# Net spin moment per atom, degree of spin polarisation near the Fermi level and density of states near the Fermi level for a set of crystals that contain aluminium

Below are 10 crystals that contain aluminium with their net spin moment per atom, degree of spin polarisation near the Fermi level and density of states near the Fermi level, all calculated with LDA using GPAW 26.7.0. The geometries come from an earlier relaxation with another method, r2SCAN.

```
crystal	net moment per atom (μB)	degree of spin polarisation (%)	DOS within 0.2 eV of the Fermi level (states/eV per atom)
Al2Ni2Cu3Ag3 (Pm)	0.0	6	0.572
Al5CoNi3Cu (P4mm)	0.0	5	0.421
Al4Co2Pt (Cm)	0.0	22	0.647
Mn6AlNi (Pm-3)	1.8	35	1.869
Al2Ni2Cu3Pt3 (Pm)	0.1	26	0.786
MnAlSbS (R3m)	1.2	75	0.220
TaAlCo6 (P-6m2)	0.7	48	1.431
TiAl3Co3W (R-3m)	0.1	19	0.802
Al4CoPtIr2 (Cmmm)	0.1	6	0.472
Al4Co2Ni (Cm)	0.0	8	0.589
```

As a tendency, the net spin moment per atom is larger where the degree of spin polarisation near the Fermi level is higher. Al4Co2Pt breaks this tendency: its degree of spin polarisation near the Fermi level is higher than that of Al4CoPtIr2 (22 % against 6 %), yet its net spin moment per atom is smaller (0.0 μB against 0.1 μB). The highest degree of spin polarisation near the Fermi level belongs to MnAlSbS, at 75 %, and the lowest degree of spin polarisation near the Fermi level to Al5CoNi3Cu, at 5 %.